This report covers 7 crystals that contain titanium. Their volume per atom, density of states near the Fermi level and density were obtained from r2SCAN calculations carried out in VASP and are given in the following table. The column for mean atomic mass requires no calculation, since it is determined by the formula.

```
crystal            mean atomic mass (u)  volume per atom (Å³)  DOS within 0.2 eV of the Fermi level (states/eV per atom)  density (g/cm³)
Ti3Sb (P6_3/mmc)                  66.34                  17.6                                                       1.32            6.246
TiTaNbSi3 (I4mm)                  67.66                  16.8                                                       0.59            6.682
TiTaMo2Si4 (Pmm2)                 66.63                  15.1                                                       0.44            7.329
TiAl3CuPt (Amm2)                  64.57                  14.5                                                       0.43            7.410
Ti3TaSi4 (Pmm2)                   54.61                  15.1                                                       0.42            6.015
TiTaSn2O6 (Fm-3m)                 56.22                  12.7                                                       0.35            7.358
Zr2TiMoN4 (P2/m)                  47.79                  10.9                                                       0.32            7.262
```

Among all entries, the density of states near the Fermi level is highest for Ti3Sb, with 1.32 states/eV per atom, and lowest for Zr2TiMoN4, with 0.32 states/eV per atom. Crystals with a larger volume per atom tend to have a higher density of states near the Fermi level as well, although the relation is not strict. One departure from the trend concerns Ti3TaSi4 and TiAl3CuPt. With a volume per atom of 15.1 Å³, Ti3TaSi4 lies above TiAl3CuPt at 14.5 Å³, but its density of states near the Fermi level, 0.42 states/eV per atom, is lower than that of TiAl3CuPt, 0.43 states/eV per atom. The present calculations do not address whether all of these crystals can be made. Certain of them exist only on paper.